Below are 12 crystals of space group Ccce with their density of states near the Fermi level, lattice parameter a and formation energy. Every value comes from a PBE calculation in VASP 6.6.1.

```
crystal  DOS within 0.2 eV of the Fermi level (states/eV per atom)   a (Å)  formation energy (eV/atom)
In4Pd                                                        0.511  6.3924                       -0.20
In4Ni                                                        0.500  6.2596                       -0.04
CuSn4                                                        0.463  6.4617                        0.02
In4Ag                                                        0.412  6.4496                        0.01
IrSn4                                                        0.405  6.4251                       -0.19
In4Au                                                        0.401  6.4228                       -0.12
In4Cu                                                        0.387  6.2821                        0.02
Ag4Sn                                                        0.384  5.7699                        0.11
PtSn4                                                        0.343  6.5379                       -0.28
Ag4Bi                                                        0.324  5.7087                        0.12
Ag4Pd                                                        0.287  5.5633                        0.21
InAg4                                                        0.278  5.7989                        0.07
```

In general, the formation energy is lower where the lattice parameter a is larger, though not in every case. Compare CuSn4 with In4Pd: a larger lattice parameter a for CuSn4 (6.4617 Å against 6.3924 Å) comes with a higher formation energy (0.02 eV/atom against -0.20 eV/atom). CuSn4 and IrSn4 have nearly the same lattice parameter a, 6.4617 Å and 6.4251 Å, but clearly different formation energies: 0.02 eV/atom and -0.19 eV/atom. A mean lattice parameter a of 5.8581 Å holds for the 5 crystals that contain silver, against 6.3974 Å for the rest. In the series In4Cu 6.2821 Å, In4Ag 6.4496 Å, In4Au 6.4228 Å, only one element changes, moving down its group, yet the lattice parameter a goes up at some steps and down at others.